Crystals that contain nitrogen: computed Young's modulus and volume per atom

The Young's modulus and volume per atom given below were computed for 10 crystals that contain nitrogen at the PBEsol level, with the unnamed plane-wave code used for all runs.

| crystal | structure | Young's modulus (GPa) | volume per atom (Å³) |
|---|---|---|---|
| Ta3Nb2N5 | P-6m2 | 598.5 | 10.642 |
| Ta2Nb2VN5 | P-6m2 | 584.5 | 10.234 |
| TaWMo2N4 | Pmm2 | 515.7 | 10.126 |
| TaCrN | P4/nmm | 471.2 | 10.866 |
| HfTi2NbN4 | P4/mmm | 455.4 | 10.233 |
| Nb4VC2N3 | P-6m2 | 453.1 | 10.471 |
| TaNbN | P3m1 | 339.2 | 13.317 |
| Ta3MoN2 | P3m1 | 307.7 | 12.927 |
| ZrTiN | Cmmm | 290.1 | 13.850 |
| ScInN2 | Fd-3m | 277.7 | 11.856 |

Young's modulus and volume per atom run roughly against each other: the crystals with a higher Young's modulus mostly have a smaller volume per atom. An exception is found for Ta3Nb2N5 and HfTi2NbN4: Ta3Nb2N5 has the higher Young's modulus of the two (598.5 GPa against 455.4 GPa), yet its volume per atom is larger (10.642 Å³ against 10.233 Å³).

A further exception is found for TaCrN and Nb4VC2N3: TaCrN has the higher Young's modulus of the two (471.2 GPa against 453.1 GPa), yet its volume per atom is larger (10.866 Å³ against 10.471 Å³). In terms of Young's modulus, Ta3Nb2N5 comes out on top with 598.5 GPa, and ScInN2 at the bottom with 277.7 GPa. The mean Young's modulus is 486.1 GPa for the 5 crystals that contain niobium and 372.5 GPa for all others in the table.

Calculations of this type do not establish that the crystals can be made, and a number of them exist only on paper.